Table of surface energy and work function for films with (11-20) faces that contain carbon

For 9 films with (11-20) faces that contain carbon, surface energy and work function were calculated with LDA using CP2K and are tabulated below.

```
crystal           crystal structure   film  surface energy (J/m²)  work function (eV)
SnC(11-20)                     R-3m  7.1 Å                  0.782                 4.4
SiGe2C(11-20)                  P3m1  8.8 Å                  0.843                 4.6
Si3Ge2C(11-20)                 P3m1  7.2 Å                  0.885                 4.7
Al2CS(11-20)                    R3m  5.1 Å                  1.082                 3.7
SiGePbC(11-20)                 P3m1  5.7 Å                  1.126                 5.0
SiC(11-20)                     R-3m  7.7 Å                  2.878                 5.0
Ti2CO(11-20)                   R-3m  6.0 Å                  3.237                 3.6
TiMo3C2N2(11-20)              P-3m1  5.7 Å                  3.491                 4.3
MoC(11-20)                  WC type  8.8 Å                  4.039                 4.7
```

The work function does not follow the surface energy in any clear way here. The 4 crystals that contain silicon have a mean work function of 4.8 eV, the others one of 4.1 eV.